**Table of density of states near the Fermi level and formation energy: crystals of space group Cmmm that contain carbon**

Using Quantum ESPRESSO at the PBE level, I obtained the density of states near the Fermi level and formation energy of 9 crystals of space group Cmmm that contain carbon, as listed below. I did not calculate the mean atomic mass. It is fixed by the chemical formula alone.

| crystal | DOS within 0.2 eV of the Fermi level (states/eV per atom) | formation energy (eV/atom) | mean atomic mass (u) |
|---|---|---|---|
| HfTiC2 | 0.259 | -0.06 | 62.59 |
| Ta4CN3 | 0.346 | -0.84 | 97.23 |
| Nb4CN3 | 0.413 | -0.92 | 53.21 |
| TaV3C4 | 0.498 | -0.51 | 47.73 |
| TaMo3C4 | 0.552 | -0.08 | 64.61 |
| Ti4CN | 0.581 | -1.02 | 36.25 |
| HfTiC | 0.594 | -0.67 | 79.46 |
| Mn2AlC2 | 0.680 | 0.40 | 32.18 |
| V4CN3 | 0.769 | -0.89 | 32.23 |

The formation energy and the density of states near the Fermi level do not appear to be related in any clear way here.